# Calculated effective hole mass, mean nearest-neighbour distance and effective electron mass of sheets that contain indium

This table collects calculated effective hole mass, mean nearest-neighbour distance and effective electron mass for 10 sheets that contain indium. The calculations were carried out in CP2K with LDA.

\begin{tabular}{lrrrr}
\hline
crystal & form & hole mass (mₑ) & mean nearest-neighbour distance (Å) & electron mass (mₑ) \\
\hline
InI3 & single layer & 0.549 & 2.90 & 0.9 \\
In2SeS & single layer & 3.100 & 2.56 & 0.2 \\
In4TeSeS2 & single layer & 0.245 & 2.56 & 0.2 \\
InS & 2 layers & 2.459 & 2.50 & 0.2 \\
InSe & 2 layers & 2.347 & 2.63 & 0.1 \\
Ga2InTeSe2 & single layer & 0.218 & 2.51 & 0.2 \\
GaInSe2 & single layer & 0.319 & 2.53 & 0.1 \\
In2TeSe & 2 layers & 1.510 & 2.72 & 0.1 \\
InSbSe3 & single layer & 0.325 & 2.74 & 0.1 \\
InBiTe2Se & single layer & 0.229 & 2.87 & 0.2 \\
\hline
\end{tabular}

Looking at the mean nearest-neighbour distance, the two ends of the range are InI3 at 2.90 Å and InS at 2.50 Å. Knowing the effective hole mass of a crystal in this table does not say much about its mean nearest-neighbour distance.